For 10 films with (010) faces, the density of states near the Fermi level and work function were calculated with optB88-vdW in CP2K 2026.2. The values are given below. The crystal structures had been relaxed beforehand with PBE.

| crystal | crystal structure | film | DOS within 0.2 eV of the Fermi level (states/eV per atom) | work function (eV) |
|---|---|---|---|---|
| TiW(010) | Cmmm | 13.7 Å | 1.5 | 4.752 |
| Ti5Nb(010) | Cm | 7.1 Å | 1.5 | 3.521 |
| TaNbAsP(010) | Imm2 | 5.1 Å | 1.0 | 4.711 |
| TiTaAl4(010) | Amm2 | 3.9 Å | 0.7 | 4.408 |
| ZrTiSi2(010) | Pmc2_1 | 15.5 Å | 0.6 | 4.043 |
| WMoC(010) | Pna2_1 | 9.1 Å | 0.6 | 4.440 |
| TaNbAl6(010) | C2/m | 7.7 Å | 0.6 | 4.629 |
| NiIrSi2(010) | Pmn2_1 | 10.5 Å | 0.6 | 5.177 |
| TiGe2(010) | Fddd | 10.8 Å | 0.5 | 4.675 |
| HfTiSi2(010) | P2_1/m | 5.6 Å | 0.5 | 4.136 |

No tendency linking the density of states near the Fermi level to the work function can be made out from these values. A clear difference in the density of states near the Fermi level (1.0 states/eV per atom against 0.5 states/eV per atom) is found between TaNbAsP(010) and TiGe2(010), despite almost equal work functions (4.711 eV against 4.675 eV).

A mean work function of 4.256 eV is found for the 6 crystals that contain titanium, against 4.739 eV for the rest. The work function ranges from 3.521 eV for Ti5Nb(010) to 5.177 eV for NiIrSi2(010).